**On the band gaps of crystals that contain silicon**

This section turns to 14 crystals that contain silicon, whose band gaps were computed with G0W0@PBEsol as implemented in VASP 6.6.1 and are listed in the table that follows. The geometries were not relaxed anew here, but taken from an earlier relaxation with PBEsol. Unlike the other columns, the mean atomic mass is not calculated but simply follows from the formula of each crystal.

| crystal | structure | mean atomic mass (u) | band gap (eV) |
|---|---|---|---|
| Ni2Si | antifluorite | 48.5 | 0.00 |
| SrGaSiH | P3m1 | 46.6 | 0.71 |
| OsSi | P2_13 | 109.2 | 0.83 |
| Si7Ge | Cm | 33.7 | 0.99 |
| TiSi3C4 | P-4m2 | 22.5 | 1.48 |
| ZrPtSi | half-Heusler | 104.8 | 1.69 |
| GeSiC2 | P-4m2 | 31.2 | 2.28 |
| ZrSi3O8 | P2/m | 25.3 | 3.35 |
| SiGeO4 | P2_1/c | 27.5 | 5.51 |
| Zr3SiO8 | P-43m | 35.8 | 5.73 |
| TiSiO4 | P6_3mc | 23.3 | 7.16 |
| ZrSiO4 | F-43m | 30.6 | 7.17 |
| SiO2 | P6_222 | 20.0 | 8.71 |
| SiO2 | P4_12_12 | 20.0 | 8.76 |

Within this set, SiO2 (P4_12_12) has the largest band gap, at 8.76 eV, whereas Ni2Si has the smallest band gap, at 0.00 eV. On the whole, crystals with a higher mean atomic mass tend to have a smaller band gap, although the tendency is not without exceptions.

An exception can be seen in Zr3SiO8 compared with TiSi3C4, since Zr3SiO8 has a higher mean atomic mass (35.8 u as opposed to 22.5 u) but a larger band gap (5.73 eV as opposed to 1.48 eV). Averaging the band gap separately gives 6.63 eV for the 7 crystals that contain oxygen and 1.14 eV for the rest of the table.